Calculated change in volume per atom and distance to the site's neighbours of point defects in crystals that contain sulfur

Calculations with PET-MAD-S 1.6, carried out in UPET, give the change in volume per atom and distance to the site's neighbours of the 10 point defects in crystals that contain sulfur listed below.

```json
[
  {"crystal": "Cu2HgGeS4", "crystal structure": "I-42m", "defect": "Ag-doped, cell of 32 atoms", "change in volume (%)": -0.7, "mean distance to neighbours (Å)": 2.526},
  {"crystal": "Zr2CS", "crystal structure": "P6_3/mmc", "defect": "Sc-doped, cell of 32 atoms", "change in volume (%)": -0.1, "mean distance to neighbours (Å)": 2.343},
  {"crystal": "TaAu3Te2S2", "crystal structure": "Cmm2", "defect": "12.5% Bi, −0.8% biaxial strain in the (010) plane", "change in volume (%)": 0.0, "mean distance to neighbours (Å)": 2.782},
  {"crystal": "Pb3TeSeS", "crystal structure": "P3m1", "defect": "Bi-doped, cell of 24 atoms", "change in volume (%)": 0.1, "mean distance to neighbours (Å)": 3.191},
  {"crystal": "GaCuSeS", "crystal structure": "P3m1", "defect": "11.1% As", "change in volume (%)": 0.2, "mean distance to neighbours (Å)": 2.414},
  {"crystal": "Pb2SeS", "crystal structure": "P4/nmm", "defect": "12.5% As", "change in volume (%)": 0.3, "mean distance to neighbours (Å)": 3.002},
  {"crystal": "MgCd2S3", "crystal structure": "Pmn2_1", "defect": "8.33% Sb", "change in volume (%)": 3.1, "mean distance to neighbours (Å)": 2.708},
  {"crystal": "Zn5Se2S3", "crystal structure": "R3m", "defect": "20% Ga", "change in volume (%)": 3.3, "mean distance to neighbours (Å)": 2.395},
  {"crystal": "Cd3Se2S", "crystal structure": "Cm", "defect": "25% Br", "change in volume (%)": 3.4, "mean distance to neighbours (Å)": 2.882},
  {"crystal": "Zn2Cd2TeS3", "crystal structure": "P3m1", "defect": "25% In", "change in volume (%)": 5.6, "mean distance to neighbours (Å)": 2.545}
]
```

Here, distance to the site's neighbours and change in volume per atom vary without any clear connection between them. With 3.191 Å, Bi-doped Pb3TeSeS shows the largest distance to the site's neighbours of the set, whereas Sc-doped Zr2CS, at 2.343 Å, shows the smallest distance to the site's neighbours.